Listed below are 16 films with (10-10) faces that contain silicon with their mean nearest-neighbour distance, density of states near the Fermi level and work function, calculated in the unnamed plane-wave code at the PBEsol level.

<table>
<tr><th>crystal</th><th>crystal structure</th><th>film</th><th>mean nearest-neighbour distance (Å)</th><th>DOS within 0.2 eV of the Fermi level (states/eV per atom)</th><th>work function (eV)</th></tr>
<tr><td>Pd2Si(10-10)</td><td>P-62m</td><td>16.8 Å</td><td>2.4261</td><td>0.2</td><td>4.81</td></tr>
<tr><td>ScCuSi(10-10)</td><td>P-62m</td><td>11.0 Å</td><td>2.5307</td><td>0.3</td><td>3.22</td></tr>
<tr><td>Pt2Si(10-10)</td><td>P-62m</td><td>5.6 Å</td><td>2.3775</td><td>0.4</td><td>5.23</td></tr>
<tr><td>CoNiSi4(10-10)</td><td>R-3m</td><td>4.4 Å</td><td>2.2505</td><td>0.4</td><td>4.62</td></tr>
<tr><td>MgSc2Cu3Si3(10-10)</td><td>–</td><td>11 Å, Mg at the surface</td><td>2.5252</td><td>0.5</td><td>3.99</td></tr>
<tr><td>Co2PdSi6(10-10)</td><td>P-3m1</td><td>6.5 Å</td><td>2.2801</td><td>0.5</td><td>4.98</td></tr>
<tr><td>MnAl2Si(10-10)</td><td>P6_3/mmc</td><td>10.3 Å</td><td>2.4442</td><td>0.5</td><td>4.51</td></tr>
<tr><td>LiSc2Cu3Si3(10-10)</td><td>–</td><td>11 Å, Li at the surface</td><td>2.4973</td><td>0.5</td><td>3.82</td></tr>
<tr><td>Co2PtSi6(10-10)</td><td>P-3m1</td><td>6.6 Å</td><td>2.2791</td><td>0.5</td><td>4.94</td></tr>
<tr><td>Sc2CdCu3Si3(10-10)</td><td>–</td><td>11 Å, Cd at the surface</td><td>2.5204</td><td>0.5</td><td>4.49</td></tr>
<tr><td>Rh7Si2Pb5(10-10)</td><td>–</td><td>11 Å, Si at the surface</td><td>2.5373</td><td>0.6</td><td>4.27</td></tr>
<tr><td>ZrReSi(10-10)</td><td>P-62m</td><td>6.0 Å</td><td>2.5503</td><td>0.7</td><td>4.04</td></tr>
<tr><td>TiReSi(10-10)</td><td>–</td><td>8 Å, Re at the surface</td><td>2.4771</td><td>0.8</td><td>4.60</td></tr>
<tr><td>Ti2ReWSi2(10-10)</td><td>–</td><td>8 Å, W at the surface</td><td>2.4873</td><td>0.9</td><td>4.61</td></tr>
<tr><td>Zr3Ti3SiGe2(10-10)</td><td>P-62m</td><td>12.1 Å</td><td>2.6377</td><td>0.9</td><td>3.64</td></tr>
<tr><td>Ti2ReMoSi2(10-10)</td><td>–</td><td>8 Å, Mo at the surface</td><td>2.4794</td><td>0.9</td><td>4.50</td></tr>
</table>

The mean nearest-neighbour distance and the work function tend to move in opposite directions: where the mean nearest-neighbour distance is larger, the work function is mostly smaller. The tendency does not hold for Pt2Si(10-10) compared with CoNiSi4(10-10). Although the mean nearest-neighbour distance of Pt2Si(10-10) is larger, at 2.3775 Å against 2.2505 Å, its work function of 5.23 eV is larger than the 4.62 eV of CoNiSi4(10-10). The mean nearest-neighbour distance is largest for Zr3Ti3SiGe2(10-10), at 2.6377 Å, and smallest for CoNiSi4(10-10), at 2.2505 Å. The mean nearest-neighbour distance of ScCuSi(10-10), 2.5307 Å, is close to that of Rh7Si2Pb5(10-10), 2.5373 Å. Their work functions differ clearly: 3.22 eV against 4.27 eV.